The Young's modulus and bulk modulus were calculated for 11 crystals of space group Immm. The method is PBEsol. The program is Quantum ESPRESSO 7.5.

| crystal | Young's modulus (GPa) | bulk modulus (GPa) |
|---|---|---|
| Li9BiSb2 | 62 | 32.49 |
| LiC | 73 | 44.18 |
| MgPb2S3 | 79 | 63.31 |
| YIn2N3 | 242 | 172.18 |
| VPd2 | 243 | 224.93 |
| Y2InN3 | 245 | 168.76 |
| VNi2 | 261 | 237.37 |
| Hf3SiO8 | 273 | 228.32 |
| ZrTiGe2O8 | 287 | 220.69 |
| Y2Sc3N5 | 341 | 190.84 |
| NiW2B2 | 523 | 350.00 |

The Young's modulus and the bulk modulus tend to rise together. A higher Young's modulus mostly goes with a higher bulk modulus. Compare Y2Sc3N5 and VNi2. Y2Sc3N5 has a higher Young's modulus, 341 GPa against 261 GPa. Yet its bulk modulus is lower, 190.84 GPa against 237.37 GPa. The largest value of the Young's modulus is 523 GPa, for NiW2B2. The smallest is 62 GPa, for Li9BiSb2.